The table lists the mean nearest-neighbour distance, minimum direct gap and surface energy of 12 films with (11-20) faces. All values were calculated with PBE in Quantum ESPRESSO.

```
crystal          crystal structure    film  mean nearest-neighbour distance (Å)  minimum direct gap (eV)  surface energy (J/m²)
BN(11-20)                 wurtzite   6.4 Å                                1.496                     4.02                   2.22
ZnBeO2(11-20)                 P3m1   4.5 Å                                1.668                     2.68                   0.69
AlBiO3(11-20)                  R3c  10.8 Å                                1.943                     2.47                   1.08
ScN(11-20)                P6_3/mmc   9.2 Å                                2.091                     0.86                   1.40
ZnCdBrN(11-20)                 R3m   6.9 Å                                2.139                     0.63                  −0.15
Zn3Se2S(11-20)                P3m1   4.0 Å                                2.337                     2.54                   0.24
AlGaInP3(11-20)               P3m1   4.0 Å                                2.348                     2.06                   0.54
Al2SbP(11-20)                  R3m   8.3 Å                                2.440                     1.26                   0.53
AlIn4P5(11-20)                 R3m   4.1 Å                                2.454                     2.01                   0.49
ZnCd2Te3(11-20)               P3m1   6.9 Å                                2.733                     1.52                   0.21
Pb2TeS(11-20)                 R-3m   8.9 Å                                2.841                     1.30                   0.21
CsK3Cl4(11-20)                R-3m   4.6 Å                                3.035                     4.52                   0.19
```

The surface energy is highest for BN(11-20), with 2.22 J/m². It is lowest for ZnCdBrN(11-20), with −0.15 J/m². As a tendency, the surface energy is lower in crystals whose mean nearest-neighbour distance is larger. This does not hold for every pair. The tendency fails for AlIn4P5(11-20) and ZnCdBrN(11-20). Of the two, AlIn4P5(11-20) has the larger mean nearest-neighbour distance, with 2.454 Å against 2.139 Å. But the surface energy of AlIn4P5(11-20) is higher: 0.49 J/m² against −0.15 J/m². ScN(11-20) and ZnBeO2(11-20) also depart from the trend. With 2.091 Å, ScN(11-20) has a larger mean nearest-neighbour distance than ZnBeO2(11-20), which has 1.668 Å. The surface energy of ScN(11-20) (1.40 J/m²) is still higher than the surface energy of ZnBeO2(11-20) (0.69 J/m²).